### Table of minimum direct gap, electron affinity and ionisation energy for films with (11-20) faces

SIESTA 5.4.2 was used with BLYP for all entries. The table holds minimum direct gap, electron affinity and ionisation energy. It covers 6 films with (11-20) faces. The structures came from an earlier relaxation. That relaxation used r2SCAN.

| crystal | crystal structure | film | minimum direct gap (eV) | electron affinity (eV) | ionisation energy (eV) |
|---|---|---|---|---|---|
| NaYS2(11-20) | R-3m | 4.0 Å | 3.126 | 2.025 | 5.15 |
| Si6GeC(11-20) | R3m | 3.7 Å | 0.886 | 3.911 | 4.48 |
| AlGa2In2Sb5(11-20) | R3m | 4.5 Å | 1.438 | 3.275 | 4.46 |
| NaNbO3(11-20) | R3c | 5.5 Å | 3.364 | 2.095 | 5.40 |
| SnPb4Te3S2(11-20) | R-3m | 8.8 Å | 1.206 | 3.192 | 4.25 |
| GaAlAs2(11-20) | R3m | 6.0 Å | 0.647 | 4.369 | 4.89 |

There is an inverse trend here. Where the electron affinity is larger, the minimum direct gap is mostly smaller. AlGa2In2Sb5(11-20) and SnPb4Te3S2(11-20) break this trend. AlGa2In2Sb5(11-20) has the larger electron affinity of the two, 3.275 eV against 3.192 eV. Yet its minimum direct gap is larger: 1.438 eV against 1.206 eV. The top value of the minimum direct gap belongs to NaNbO3(11-20): 3.364 eV. The bottom value belongs to GaAlAs2(11-20): 0.647 eV.